Calculated Young's modulus and bulk modulus of crystals that contain zinc

The following table contains 12 crystals that contain zinc. For each, the Young's modulus and bulk modulus were computed with PBEsol in VASP. These results do not demonstrate that all of the crystals can be made, and some exist only as hypothetical structures.

| crystal | structure | Young's modulus (GPa) | bulk modulus (GPa) |
|---|---|---|---|
| ZnCd3Te3S | Amm2 | 40 | 45.1 |
| Zn2CdHg2Te5 | Imm2 | 45 | 44.8 |
| ZnCd3Te2SeS | Cm | 45 | 50.6 |
| MgZn | Pmma | 52 | 56.8 |
| Na4MgZn3As4 | I-42m | 60 | 41.0 |
| Zn6Te3Se2S | P31m | 67 | 57.6 |
| ZnSe2 | Pa-3 | 79 | 68.2 |
| MgZn4CdO6 | P3m1 | 94 | 130.8 |
| MgZnF4 | I4_1md | 112 | 106.5 |
| ZnCuO2 | P4/mmm | 155 | 195.8 |
| ZnSiO3 | C2/m | 171 | 180.2 |
| Zn2GaPN4 | I-4 | 267 | 195.3 |

There is a general tendency for the Young's modulus to be higher in crystals with a higher bulk modulus. Not every pair follows the trend, however. ZnCd3Te2SeS has a higher bulk modulus than Na4MgZn3As4, with 50.6 GPa compared with 41.0 GPa, but its Young's modulus of 45 GPa is lower than the 60 GPa of Na4MgZn3As4.